# Crystals of three elements and their elastic constant C44 and Young's modulus

In this section we compare 7 crystals of three elements. With PET-OMAD-S in UPET 0.3.1, we calculate their elastic constant C44 and Young's modulus, which the table lists.

\begin{tabular}{lrrr}
\hline
crystal & structure & C44 (GPa) & Young's modulus (GPa) \\
\hline
BaGeF6 & R-3m & 18 & 64.9 \\
Ca4Sb2O & I4/mmm & 28 & 83.3 \\
GaInP2 & P-4m2 & 45 & 89.1 \\
AlGa4As5 & R3m & 32 & 93.1 \\
YScN2 & R3m & 31 & 100.6 \\
AlGa2P3 & P3m1 & 39 & 111.6 \\
WMoO6 & Fm-3m & 64 & 303.0 \\
\hline
\end{tabular}

The elastic constant C44 ranges from 18 GPa for BaGeF6 up to 64 GPa for WMoO6. The Young's modulus and the elastic constant C44 mostly rise together: a higher Young's modulus usually comes with a higher elastic constant C44. The trend breaks for YScN2 and GaInP2. Although the Young's modulus of YScN2 is higher (100.6 GPa, compared with 89.1 GPa for GaInP2), the elastic constant C44 of YScN2 is lower (31 GPa, compared with 45 GPa).